## Crystals of two elements compared by shear modulus and formation energy

We calculated the shear modulus and formation energy of 16 crystals of two elements. The method was PBE, and the runs were done in GPAW. The mean atomic mass is not a calculated result. It follows directly from the formula.

```
crystal    structure  shear modulus (GPa)  formation energy (eV/atom)  mean atomic mass (u)
CsHg2    cubic Laves                    3                     -0.2235                   178
Fe3Sb     Cu3Au type                   53                      0.1247                    72
TeSe5             C2                    8                     -0.0024                    87
CdSe        P6_3/mmc                   14                     -0.5220                    96
ZnCu       CsCl type                   33                     -0.0916                    64
GeSn            Pmma                   26                      0.0568                    96
HgTe        wurtzite                   13                     -0.1927                   164
TaSi            Cmmm                   88                     -0.2319                   105
CdS         wurtzite                   18                     -0.6616                    72
GeSn            P3m1                   25                      0.0769                    96
GeTe             R3m                   24                     -0.0972                   100
ZrAs       rock salt                   59                     -1.1047                    83
Pd3Ge     Cu3Au type                   52                     -0.3710                    98
MgSe     zinc blende                   16                     -1.2570                    52
Pd3Ru     Cu3Au type                   85                      0.2039                   105
HfO2          P2_1/c                   98                     -3.4684                    70
```

Put the shear modulus next to the mean atomic mass. No clear pattern shows up in this set. Now split the table. 3 crystals contain selenium. Their mean shear modulus is 13 GPa. The others average 44 GPa.